**Summary of mean nearest-neighbour distance and surface energy across films with (110) faces that contain oxygen**

Below are mean nearest-neighbour distance and surface energy of 12 films with (110) faces that contain oxygen. All values come from MACE-MPA-0 calculations run in MACE 0.3.16.

```
crystal,crystal structure,film,mean nearest-neighbour distance (Å),surface energy (J/m²)
V2Cd2O7(110),C2/m,11.1 Å,1.8336,0.288
HfTiO4(110),C2/m,7.2 Å,1.9075,0.537
NiAsO4(110),I4_1md,13.2 Å,1.8343,0.725
In2Ge2O7(110),C2/m,10.5 Å,1.8451,0.735
BSbO4(110),I4_1/amd,4.4 Å,1.6093,0.920
SnO2(110),rutile,13.5 Å,2.0511,1.046
CuPtO2(110),Pmna,6.6 Å,1.9230,1.053
Ba2YNbO6(110),Fm-3m,5.9 Å,2.1369,1.167
TaO2(110),I4_1/amd,7.1 Å,1.9460,1.544
CaO(110),rock salt,5.1 Å,2.3463,1.555
HfO2(110),P4_2/mnm,3.5 Å,2.0449,1.603
MgO(110),rock salt,16.4 Å,2.0861,1.968
```

The surface energy and the mean nearest-neighbour distance tend to rise together, with some exceptions. The comparison between BSbO4(110) and HfTiO4(110) breaks the pattern. The surface energy is 0.920 J/m² for BSbO4(110) and 0.537 J/m² for HfTiO4(110), but the mean nearest-neighbour distance of BSbO4(110), 1.6093 Å, is smaller than the 1.9075 Å found for HfTiO4(110). The surface energy of TaO2(110) is 1.544 J/m², that of CaO(110) is 1.555 J/m², nearly the same. The mean nearest-neighbour distance is 1.9460 Å for TaO2(110) but 2.3463 Å for CaO(110). The mean nearest-neighbour distance spans 1.6093 Å (BSbO4(110)) to 2.3463 Å (CaO(110)).